# Bulk modulus and elastic constant C44 across crystals that contain carbon

Using UPET with PET-OMAD-S, we obtained the bulk modulus and elastic constant C44 of 10 crystals that contain carbon, listed in the table below.

\begin{tabular}{lrrr}
\hline
crystal & structure & bulk modulus (GPa) & C44 (GPa) \\
\hline
Hf5C2N3 & R-3m & 249.0 & 193 \\
InC & rock salt & 152.7 & 83 \\
Si7GeC8 & F-43m & 208.4 & 218 \\
Ta3VW2C6 & P-6 & 276.5 & 146 \\
ZrTaCN & P4/mmm & 269.8 & 92 \\
Si9C & I-4 & 104.7 & 79 \\
Zr2Hf5C7 & I4/mmm & 223.2 & 120 \\
HfSi5C6 & R3 & 194.3 & 124 \\
Ti3CdC & Pm-3m & 147.1 & 81 \\
Y6SiPbC2 & P4/mmm & 80.2 & 56 \\
\hline
\end{tabular}

- The table shows a tendency for the bulk modulus to rise along with the elastic constant C44.
- An exception appears between Si7GeC8 (elastic constant C44 218 GPa, bulk modulus 208.4 GPa) and ZrTaCN (elastic constant C44 92 GPa, bulk modulus 269.8 GPa). The elastic constant C44 is higher for Si7GeC8, but its bulk modulus is lower.
- The elastic constant C44 is highest for Si7GeC8 at 218 GPa and lowest for Y6SiPbC2 at 56 GPa.